## Table of density of states near the Fermi level and distance to the site's neighbours, point defects in crystals that contain magnesium

Set: 10 point defects in crystals that contain magnesium. Quantities: density of states near the Fermi level and distance to the site's neighbours. Source: LDA calculations in VASP.

```
crystal	crystal structure	defect	DOS within 0.4 eV of the Fermi level (states/eV per atom)	mean distance to neighbours (Å)
MgTiB4	P6/mmm	2.78% C	0.17	1.6694
MgB2	P6/mmm	Al-doped, cell of 24 atoms	0.23	2.0349
Mg2PtSi	P6_3/mmc	Cu-doped, cell of 32 atoms	0.25	2.4078
MgAl2Ir	Heusler	Cu-doped, cell of 32 atoms	0.26	2.5409
MgAg2	Immm	Cu-doped, cell of 27 atoms	0.28	2.8062
MgAl2InSi2	Pmn2_1	Sb-doped, cell of 24 atoms	0.34	2.9703
Mg5Al3	C2	5% Cd	0.41	3.0041
BaMg14Ga	Amm2	7.14% Sn	0.47	3.1942
MgSc4Al2Cd	R-3m	In-doped, cell of 32 atoms	0.68	2.9534
Mg3Zr3Tl2	Amm2	8.33% Nb	0.70	3.0845
```

Top of the range in distance to the site's neighbours: BaMg14Ga with 7.14% Sn, 3.1942 Å. Bottom: MgTiB4 with 2.78% C, 1.6694 Å. A higher density of states near the Fermi level usually goes with a larger distance to the site's neighbours in this table. In-doped MgSc4Al2Cd goes against this. Its density of states near the Fermi level is higher than that of Mg5Al3 with 5% Cd (0.68 states/eV per atom against 0.41 states/eV per atom). Yet its distance to the site's neighbours is smaller (2.9534 Å against 3.0041 Å).